# Films that contain oxygen: computed electron affinity and surface energy

For 7 films that contain oxygen we compute the electron affinity and surface energy with PBEsol in VASP 6.6.1. The table gives the values.

```
crystal       crystal structure    film  electron affinity (eV)  surface energy (J/m²)
Y2HfO5(001)                Cmcm  16.1 Å                    1.22                  1.380
BeO(11-20)             wurtzite  10.8 Å                    1.26                  1.585
Sc2O3(0001)                R-3c   4.7 Å                    1.45                  1.565
Ca2SnO4(010)               Pbam  14.5 Å                    2.41                  1.310
Ta2O5(010)                 Cmmm   6.5 Å                    3.76                  0.775
YCoO3(11-20)               R-3c   8.0 Å                    5.15                  1.341
MgCuO2(100)              Pmn2_1   6.6 Å                    5.24                  0.936
```

BeO(11-20) gives the highest surface energy, 1.585 J/m². At the other end, Ta2O5(010) gives 0.775 J/m². The table shows a tendency for the electron affinity to decrease as the surface energy increases. A comparison of BeO(11-20) and Y2HfO5(001) runs against this tendency. BeO(11-20) has the higher surface energy of the two (1.585 J/m² against 1.380 J/m²), while its electron affinity (1.26 eV) is larger than that of Y2HfO5(001) (1.22 eV).